### Crystals of space group C2/m: transverse speed of sound and mean nearest-neighbour distance

For 10 crystals of space group C2/m, the table reports the transverse speed of sound and mean nearest-neighbour distance. These are calculated values: VASP 6.6.1 was used with PBEsol throughout.

| crystal | transverse speed of sound (km/s) | mean nearest-neighbour distance (Å) |
|---|---|---|
| NbMoSi4 | 5.090 | 2.62 |
| GeSn3O8 | 3.770 | 1.97 |
| TaAs2 | 3.170 | 2.60 |
| TiO2 | 4.145 | 1.85 |
| ZnIn | 1.551 | 2.84 |
| Mg4ZnO5 | 5.119 | 2.10 |
| InCu3Rh2O6 | 2.415 | 1.89 |
| AlInCu2O4 | 3.030 | 1.89 |
| Sr2PtSO6 | 2.422 | 1.89 |
| Si2GePbO8 | 4.293 | 1.83 |

In this table, the mean nearest-neighbour distance and the transverse speed of sound show no clear relation to each other. Among the crystals, 3 contain indium. Their mean transverse speed of sound is 2.332 km/s, compared with 4.001 km/s for the others.